We report the longitudinal speed of sound, density of states near the Fermi level and transverse speed of sound of 7 crystals that contain germanium, calculated at the LDA level with GPAW.

| crystal | structure | longitudinal speed of sound (km/s) | DOS within 0.2 eV of the Fermi level (states/eV per atom) | transverse speed of sound (km/s) |
|---|---|---|---|---|
| SiGeSn2 | Pmm2 | 4.49 | 0.06 | 2.55 |
| Ge3C | P-4m2 | 5.91 | 0.10 | 3.44 |
| ZrGe | rock salt | 5.31 | 0.25 | 2.76 |
| VSiGe | I4mm | 7.37 | 0.41 | 4.52 |
| NiGe | CsCl type | 4.64 | 0.47 | 1.37 |
| TiTaGe2 | Amm2 | 4.82 | 0.47 | 2.21 |
| NbGe | rock salt | 5.54 | 0.72 | 2.77 |

In this set, density of states near the Fermi level and transverse speed of sound appear unrelated. Densities of states near the Fermi level range from 0.06 states/eV per atom for SiGeSn2 to 0.72 states/eV per atom for NbGe.